This table covers 21 crystals that contain cadmium. For each crystal it gives the transverse speed of sound, formation energy and shear modulus. The values come from calculations with PET-MAD-S 1.6, run in UPET.

```
crystal          structure  transverse speed of sound (km/s)  formation energy (eV/atom)  shear modulus (GPa)
Mg3Zn2Cd4Se9            Cm                              1.99                       −1.02                 18.8
Zn3CdTe2Se2           Fmm2                              2.02                       −0.69                 22.6
Cd2SnPbP4              I-4                              2.16                       −0.08                 24.9
ZnCdHgSe3             P3m1                              1.68                       −0.61                 17.7
ZnCdSeS               Pmm2                              2.12                       −0.85                 22.5
CdSi4                 Fmmm                              2.22                        0.39                 19.5
Mg2CdHg2Te5           C222                              1.36                       −0.63                 10.7
ZnCd3Te2Se2           Cmm2                              1.74                       −0.67                 16.9
Y3CdN                Pm-3m                              3.18                       −1.03                 59.5
K2ZnCdBi2            P-6m2                              1.71                       −0.39                 15.7
Cd2Cu4Si2Te3Se5         Cm                              1.77                       −0.28                 17.2
Cd2Cu4Si2Te7Se          P1                              1.74                       −0.18                 17.2
Mg3CdSeS3             Pmm2                              2.50                       −1.43                 19.4
Zr2CdHgS6              R32                              2.54                       −1.22                 32.7
Cd2Hg5Se7              R3m                              1.35                       −0.40                 13.1
AlCd2AgS4           Pmn2_1                              2.02                       −0.89                 17.7
MgCdHg2S4             Pmm2                              1.63                       −0.73                 14.6
Cd4Te3Se             P-43m                              1.55                       −0.62                 13.6
Be2Cd4Te5Se           Pmm2                              1.87                       −0.54                 19.5
CdSb2               Pna2_1                              1.69                       −0.05                 15.7
CdSnTeSe            P4/mmm                              1.98                       −0.42                 25.8
```

No crystal in the table has a shear modulus above that of Y3CdN, which is 59.5 GPa. None has a shear modulus below that of Mg2CdHg2Te5, which is 10.7 GPa. The table shows a tendency. The shear modulus mostly grows with the transverse speed of sound. Mg3CdSeS3 and CdSnTeSe form an exception. Mg3CdSeS3 has the higher transverse speed of sound of the two, with 2.50 km/s against 1.98 km/s. Its shear modulus, however, is lower, with 19.4 GPa against 25.8 GPa.